# Films with (10-10) faces: band gap, ionisation energy and electron affinity

Here are calculated values for 11 films with (10-10) faces, covering band gap, ionisation energy and electron affinity, obtained with HSE06 using VASP. The crystal structures were relaxed beforehand with PBEsol.

| crystal | crystal structure | film | band gap (eV) | ionisation energy (eV) | electron affinity (eV) |
|---|---|---|---|---|---|
| ZnS(10-10) | – | 10 Å, S at the surface | 3.534 | 6.64 | 3.1 |
| CdS(10-10) | wurtzite | 14.3 Å | 2.414 | 6.53 | 4.1 |
| CdSe(10-10) | – | 11 Å, Se at the surface | 2.077 | 6.21 | 4.1 |
| InP(10-10) | wurtzite | 3.6 Å | 2.518 | 5.67 | 3.2 |
| SiC(10-10) | P6_3mc | 8.0 Å, H-capped | 3.775 | 5.67 | 1.9 |
| BP(10-10) | wurtzite | 11.0 Å | 1.265 | 5.43 | 4.2 |
| LiSbTe2(10-10) | P-3m1 | 11.1 Å | 1.200 | 5.24 | 4.0 |
| SiGe3(10-10) | P6_3mc | 6.9 Å, H-capped | 1.801 | 5.00 | 3.2 |
| Ge(10-10) | P6_3/mmc | 13.9 Å, H-capped | 1.155 | 4.60 | 3.4 |
| Li3P(10-10) | P6_3/mmc | 14.6 Å | 0.848 | 4.17 | 3.3 |
| Sc5AlN6(10-10) | P31m | 5.4 Å | 1.782 | 3.56 | 1.8 |

There is a general tendency for the ionisation energy to be higher where the band gap is larger, with some exceptions. This does not hold for SiC(10-10) and CdS(10-10): the band gap of SiC(10-10) is larger (3.775 eV compared with 2.414 eV), but its ionisation energy is lower, 5.67 eV against 6.53 eV.

Of all the entries, SiC(10-10) shows the largest band gap (3.775 eV) and Li3P(10-10) the smallest (0.848 eV). SiGe3(10-10) and Sc5AlN6(10-10) are close in band gap (1.801 eV compared with 1.782 eV) while their ionisation energy values, 5.00 eV and 3.56 eV, are well apart.